We calculated the volume per atom and formation energy of 13 crystals of space group Amm2 with r2SCAN. The calculations were run in VASP 6.6.1, and the results are collected in the table below. The mean atomic mass listed here follows from the formula alone and is not an output of the calculations.

```
crystal        volume per atom (Å³)  formation energy (eV/atom)  mean atomic mass (u)
InAgSe2                       28.32                       -0.45                  95.2
AlGa3Sb2As2                   25.83                       -0.33                  78.7
ZrNbPt2                       17.59                       -0.84                 143.6
Ta3Nb3Si4                     15.76                       -0.64                  93.4
TiTaAl3Co                     14.71                       -0.35                  61.4
CoNi2B3                        7.80                       -0.26                  34.8
Zn2CdHg5Se4S4                 25.90                       -0.44                 105.6
HfTi3Si8                      14.72                       -0.54                  45.6
Zr3GeO8                       11.08                       -3.17                  39.5
La3Ga2InPt3                   22.51                       -1.12                 139.6
Ga3InSb3As                    28.96                       -0.21                  95.5
La2Mg3Cd5                     25.88                       -0.22                  91.3
Hf3TiO8                       10.69                       -3.70                  59.3
```

The largest volume per atom in the table belongs to Ga3InSb3As (28.96 Å³). The smallest volume per atom belongs to CoNi2B3 (7.80 Å³). The mean atomic mass and the volume per atom tend to go together here. Where the mean atomic mass is higher, the volume per atom is mostly larger as well. Compare ZrNbPt2 with InAgSe2: the mean atomic mass of ZrNbPt2 is higher (143.6 u against 95.2 u), while its volume per atom is smaller (17.59 Å³ against 28.32 Å³). This runs against the tendency. The 3 crystals that contain indium have a mean volume per atom of 26.60 Å³. For the others the mean is 17.00 Å³. Although the mean atomic mass of InAgSe2 (95.2 u) is close to that of Ta3Nb3Si4 (93.4 u), their volumes per atom are well apart, at 28.32 Å³ and 15.76 Å³.